For 10 crystals of four elements, the effective hole mass and volume per atom were calculated with WC using GPAW, and the values are given below. The values of mean atomic mass were obtained from the formula, not from the calculations.

| crystal | hole mass (mₑ) | volume per atom (Å³) | mean atomic mass (u) |
|---|---|---|---|
| ScGa2InO6 (P-3m1) | 2.177 | 11.470 | 39.52 |
| NaGeNO (R3m) | 1.314 | 17.659 | 31.41 |
| AlCu2BSe4 (I-4) | 0.394 | 18.977 | 60.10 |
| GaCu2BSe4 (I-4) | 0.366 | 19.110 | 65.44 |
| AlGa3AsP3 (Cm) | 0.194 | 21.139 | 50.50 |
| BeCdSi2As4 (I-4) | 0.190 | 21.231 | 59.66 |
| BeCd2HgTe4 (Pmm2) | 0.159 | 30.694 | 118.10 |
| BeCd2HgSe4 (Pmm2) | 0.150 | 25.052 | 93.79 |
| CdCu2SiSe4 (I-42m) | 0.146 | 22.047 | 72.93 |
| Ga2In2AsP3 (Amm2) | 0.116 | 23.491 | 67.12 |

Where the volume per atom is larger, the effective hole mass is mostly smaller. Against the trend, a larger volume per atom is found for BeCd2HgTe4 than for CdCu2SiSe4 (30.694 Å³ and 22.047 Å³), whereas the effective hole mass of BeCd2HgTe4 is larger: 0.159 mₑ, compared with 0.146 mₑ. The mean effective hole mass is 0.161 mₑ for the 4 crystals that contain cadmium and 0.760 mₑ for all others.